**Minimum direct gaps of crystals of three elements**

For 10 crystals of three elements I give here the minimum direct gaps. The values come from my own calculations with PBEsol+D3, run in SIESTA. The structures used here had been relaxed beforehand with r2SCAN+D3(BJ), not with the method of the calculations themselves. Mean atomic masses are taken from the formula of each crystal. They are not calculated results.

\begin{tabular}{lrrr}
\hline
crystal & structure & mean atomic mass (u) & minimum direct gap (eV) \\
\hline
B4PN3 & P-6m2 & 14.5 & 0.188 \\
Ga4PN3 & P-6m2 & 44.0 & 0.342 \\
Sn2Se3S & Cm & 84.4 & 0.934 \\
GaInS2 & P-3m1 & 62.2 & 1.038 \\
SnSeS & C2/m & 76.6 & 1.080 \\
Ga4Se3S & Cm & 68.5 & 1.111 \\
MgSn5O6 & P4mm & 59.5 & 1.332 \\
Al4PN3 & P-6m2 & 22.6 & 1.507 \\
Ge3Bi2O9 & P6\_3/m & 55.7 & 2.947 \\
Mg3H4O5 & P-3m1 & 13.1 & 4.163 \\
\hline
\end{tabular}

In this table the mean atomic mass and the minimum direct gap show no clear relation. I find the largest minimum direct gap for Mg3H4O5 and the smallest for B4PN3, at 4.163 eV and 0.188 eV respectively.